The net spin moment per atom and density given here for 11 crystals that contain oxygen came from PBEsol calculations run in VASP.

<table>
<tr><th>crystal</th><th>net moment per atom (μB)</th><th>density (g/cm³)</th></tr>
<tr><td>Na2HfVO4 (P4/mmm)</td><td>0.2</td><td>6.9</td></tr>
<tr><td>Mg2Co3O5 (Imm2)</td><td>0.9</td><td>4.5</td></tr>
<tr><td>Sr3CoIrO6 (R-3c)</td><td>0.4</td><td>7.0</td></tr>
<tr><td>VIr2RuO8 (Cmm2)</td><td>0.0</td><td>8.9</td></tr>
<tr><td>Fe3O4 (I4_1md)</td><td>0.0</td><td>5.3</td></tr>
<tr><td>NbVSe2O2 (Cmmm)</td><td>0.0</td><td>6.0</td></tr>
<tr><td>MnPbO3 (R3c)</td><td>0.6</td><td>9.2</td></tr>
<tr><td>GdInFeO4 (I4mm)</td><td>1.4</td><td>7.6</td></tr>
<tr><td>V3O5 (C2/c)</td><td>0.6</td><td>4.9</td></tr>
<tr><td>LaY2TiO6 (P3m1)</td><td>0.1</td><td>5.9</td></tr>
<tr><td>Cr2FeO4 (Imma)</td><td>0.6</td><td>5.3</td></tr>
</table>

The density and the net spin moment per atom showed no clear relation in this table.

Some of the crystals listed here exist only on paper. The calculations did not establish whether each of them can be made.